Calculated minimum direct gap and effective electron mass across crystals of space group P3m1

We run ABINIT 10.8.3 with PBEsol on 14 crystals of space group P3m1 and report their calculated minimum direct gap and effective electron mass in the table. Whether all of these crystals can be made lies beyond what such calculations show, and some are known only on paper.

| crystal | minimum direct gap (eV) | electron mass (mₑ) |
|---|---|---|
| CsRbZrF6 | 7.06 | 3.26 |
| LiSbS2 | 0.75 | 0.85 |
| Sc3AlIn2N6 | 1.18 | 0.38 |
| Al2CS | 2.18 | 0.37 |
| Al2InP3 | 1.83 | 0.34 |
| Al7GaN8 | 3.45 | 0.31 |
| Mg3ZnO4 | 2.13 | 0.30 |
| MgCd3SeS3 | 0.99 | 0.14 |
| Zn3Cd3SeS5 | 1.11 | 0.12 |
| Al2GaIn3N6 | 0.61 | 0.11 |
| ZnCd3SeS3 | 0.66 | 0.10 |
| MgCd5Se4S2 | 0.76 | 0.10 |
| Al3GaSb4 | 0.43 | 0.07 |
| Al2InAs3 | 0.78 | 0.06 |

The table places CsRbZrF6 at the top in effective electron mass, with 3.26 mₑ, and Al2InAs3 at the bottom, with 0.06 mₑ. A larger effective electron mass tends to go with a larger minimum direct gap in this set. LiSbS2 and Mg3ZnO4 run against this tendency: LiSbS2 has the larger effective electron mass of the two (0.85 mₑ against 0.30 mₑ), yet its minimum direct gap, 0.75 eV, is smaller than that of Mg3ZnO4, 2.13 eV.